Change in volume per atom, distance to the site's neighbours and maximum gap near the Fermi level of point defects in crystals that contain nitrogen from calculation

The following table reports calculated change in volume per atom, distance to the site's neighbours and maximum gap near the Fermi level for 9 point defects in crystals that contain nitrogen, obtained with PBE in Quantum ESPRESSO 7.5.

\begin{tabular}{lrrrrr}
\hline
crystal & crystal structure & defect & change in volume (\%) & mean distance to neighbours (Å) & max. gap near the Fermi level (eV) \\
\hline
BN & I-4m2 & S-doped, −2\% biaxial strain in the (001) plane, cell of 32 atoms & 2.827 & 1.7869 & 3.41 \\
GaAlN2 & Pm & 12.5\% C & 1.323 & 1.9990 & 1.47 \\
AlN & rock salt & O-doped, cell of 54 atoms & 1.232 & 2.1117 & 4.26 \\
ScInN2 & P3m1 & C-doped, +3.6\% biaxial strain in the (0001) plane, cell of 36 atoms & 0.370 & 2.2113 & 0.34 \\
Sc5Al2N7 & R-3m & 14.3\% O & 0.174 & 2.2633 & 0.63 \\
Sc5AlN6 & C2/m & O-doped, cell of 24 atoms & -0.463 & 2.2708 & 0.38 \\
GaN & zinc blende & S-doped, cell of 32 atoms & 4.781 & 2.3151 & 1.30 \\
Sc3In2N5 & C2/m & C-doped, cell of 30 atoms & 0.841 & 2.3170 & 0.93 \\
ScAlN2 & Cm & 16.7\% Sr & 4.062 & 2.4238 & 2.62 \\
\hline
\end{tabular}

In general, the maximum gap near the Fermi level increases with the change in volume per atom, so that a larger change in volume per atom mostly goes along with a larger maximum gap near the Fermi level. This trend is not without exceptions. S-doped GaN has a larger change in volume per atom than O-doped AlN (4.781 % against 1.232 %), yet its maximum gap near the Fermi level is smaller (1.30 eV against 4.26 eV). With a change in volume per atom of 4.781 %, S-doped GaN stands at the upper end of the range, while O-doped Sc5AlN6, at −0.463 %, marks the lower end. Separating the 5 crystals that contain scandium from the rest gives mean values of the change in volume per atom of 0.997 % and 2.541 %, respectively.